Calculated values of formation energy, minimum optical phonon frequency and mean nearest-neighbour distance are tabulated for 17 crystals of space group P4/mmm. The method is LDA and the program VASP 6.6.1.

| crystal | formation energy (eV/atom) | min. optical phonon at Γ (cm⁻¹) | mean nearest-neighbour distance (Å) |
|---|---|---|---|
| Zn3Pd2 | -0.457 | 47.40 | 2.6047 |
| Al5GaN6 | -1.421 | 160.37 | 2.0043 |
| Sr2SnPbO6 | -2.269 | -122.03 | 2.1976 |
| NbCo2Ir | -0.395 | 150.72 | 2.5927 |
| ScGaN2 | -1.243 | 115.59 | 2.1631 |
| ScInN2 | -1.099 | 151.75 | 2.2583 |
| InNi2Cu | -0.105 | 127.47 | 2.5687 |
| TiVC2 | -0.723 | 297.41 | 2.0803 |
| TlAg | 0.162 | 81.98 | 3.0161 |
| Fe3Co2Ni | 0.075 | 147.05 | 2.3905 |
| ZnHg | 0.098 | 64.93 | 2.7798 |
| Ba2TiNbO6 | -3.426 | 103.02 | 2.1664 |
| NiW | 0.030 | 176.05 | 2.6122 |
| YInN2 | -1.023 | 116.94 | 2.3660 |
| NiCu | 0.037 | 205.32 | 2.4405 |
| FeNi | -0.031 | 213.94 | 2.4262 |
| ZnAl | 0.088 | 165.88 | 2.5927 |

The formation energy and the mean nearest-neighbour distance tend to rise together. Compare Fe3Co2Ni with Zn3Pd2: the formation energy is 0.075 eV/atom and -0.457 eV/atom respectively, so Fe3Co2Ni has the higher formation energy, yet its mean nearest-neighbour distance is smaller (2.3905 Å against 2.6047 Å). Likewise, TiVC2 and Sr2SnPbO6 do not follow the pattern. TiVC2 has the higher formation energy, -0.723 eV/atom against -2.269 eV/atom. Its mean nearest-neighbour distance, however, is smaller than the one obtained for Sr2SnPbO6: 2.0803 Å compared with 2.1976 Å. The formation energy ranges from -3.426 eV/atom for Ba2TiNbO6 to 0.162 eV/atom for TlAg. Any negative number among the tabulated phonon frequencies represents an imaginary frequency. Hence the structure is not stable in this arrangement.